### Calculated work function and surface energy of films that contain strontium

Calculations with PBE in SIESTA 5.4.2 gave the work function and surface energy of 14 films that contain strontium, which are collected in this table.

| crystal | crystal structure | film | work function (eV) | surface energy (J/m²) |
|---|---|---|---|---|
| K2Ba3Sr3(11-20) | R3m | 3.5 Å | 1.10 | 0.4 |
| BaSrMg2(010) | Cm | 4.1 Å | 1.21 | 0.6 |
| Sr4PdPb(100) | Pmn2_1 | 10.7 Å | 1.31 | 0.6 |
| BaSrBi(010) | Imm2 | 8.0 Å | 1.47 | 0.6 |
| Sr2CuO3(001) | Immm | 6.3 Å | 1.65 | 0.7 |
| SrLaBi(100) | I4/mmm | 9.8 Å | 1.73 | 0.7 |
| SrHfZn2(110) | P4/mmm | 4.9 Å | 2.27 | 1.0 |
| SrHfRu2Ge2(100) | Pmn2_1 | 8.8 Å | 2.86 | 1.2 |
| SrCuO2(001) | Cmcm | 6.0 Å | 3.21 | 1.0 |
| SrAlCdSi2(11-20) | P3m1 | 4.3 Å | 3.79 | 0.8 |
| SrCu2Sb2(100) | P4/nmm | 6.9 Å | 3.88 | 0.7 |
| SrCu2O3(100) | Pmmn | 9.9 Å | 4.11 | 0.9 |
| SrNi2Ge2(101) | I4/mmm | 11.5 Å | 4.17 | 1.1 |
| SrCoNiAs2(100) | I-4m2 | 4.0 Å | 4.41 | 0.9 |

In most cases, a larger work function went with a higher surface energy. SrCoNiAs2(100) and SrHfRu2Ge2(100) went against this. With a work function of 4.41 eV, SrCoNiAs2(100) exceeded SrHfRu2Ge2(100), at 2.86 eV, yet the surface energy of SrCoNiAs2(100) was 0.9 J/m² and thus lower than the 1.2 J/m² of SrHfRu2Ge2(100). No crystal in the table had a work function above that of SrCoNiAs2(100), which was 4.41 eV, or below that of K2Ba3Sr3(11-20), which was 1.10 eV.